Computed minimum direct gap, electron affinity and ionisation energy for a set of films that contain beryllium

Here the calculated minimum direct gap, electron affinity and ionisation energy are shown for 6 films that contain beryllium. The values come from WC calculations carried out in GPAW. The calculations start from structures that were relaxed earlier with r2SCAN.

<table>
<tr><th>crystal</th><th>crystal structure</th><th>film</th><th>minimum direct gap (eV)</th><th>electron affinity (eV)</th><th>ionisation energy (eV)</th></tr>
<tr><td>BeO(001)</td><td>P4_2/mnm</td><td>13.4 Å</td><td>5.6</td><td>1.431</td><td>6.99</td></tr>
<tr><td>CaBe2As2(11-20)</td><td>P-3m1</td><td>3.9 Å</td><td>2.3</td><td>2.372</td><td>4.54</td></tr>
<tr><td>BeS(110)</td><td>zinc blende</td><td>5.2 Å</td><td>4.2</td><td>2.420</td><td>6.33</td></tr>
<tr><td>Zn2BeSeS2(11-20)</td><td>P3m1</td><td>5.6 Å</td><td>2.6</td><td>3.580</td><td>6.02</td></tr>
<tr><td>MgBeHgS3(11-20)</td><td>P3m1</td><td>7.7 Å</td><td>1.9</td><td>3.949</td><td>5.86</td></tr>
<tr><td>BeSiAs2(110)</td><td>I-42d</td><td>11.3 Å</td><td>1.1</td><td>4.756</td><td>5.19</td></tr>
</table>

Across most of the table, the crystals with a larger minimum direct gap are also the ones with a higher ionisation energy. MgBeHgS3(11-20) and CaBe2As2(11-20) are one counterexample. The minimum direct gap of CaBe2As2(11-20) (2.3 eV) is larger than that of MgBeHgS3(11-20) (1.9 eV), but the ionisation energy of CaBe2As2(11-20) (4.54 eV) is lower than that of MgBeHgS3(11-20) (5.86 eV).